Below are calculated minimum direct gaps for 11 crystals that contain germanium. Method: PBE, program: CP2K 2026.2. Mean atomic mass comes from the formula alone, not from the calculations.

| crystal | structure | minimum direct gap (eV) | mean atomic mass (u) |
|---|---|---|---|
| MgZn2Ge3O6 | P3m1 | 0.51 | 39.1 |
| Si2GeSnO8 | I-4m2 | 0.93 | 31.3 |
| SiGeSn2O8 | C2/m | 0.95 | 38.8 |
| Si4Ge | Cm | 0.96 | 37.0 |
| In6PtGe2O9 | Fm-3m | 1.52 | 65.2 |
| Ge2SnO6 | C222 | 2.25 | 40.0 |
| HfSi2GeO8 | C2/m | 2.79 | 36.3 |
| GeO2 | P4_12_12 | 3.12 | 34.9 |
| ZrGe3O8 | Pm | 3.16 | 36.4 |
| MgGeO3 | R-3 | 3.67 | 29.0 |
| HfGeO4 | F-43m | 4.57 | 52.5 |

There is no clear trend linking mean atomic mass to minimum direct gap among these crystals. Splitting the table: 4 crystals contain silicon, and their mean minimum direct gap is 1.41 eV, against 2.69 eV for the remaining ones.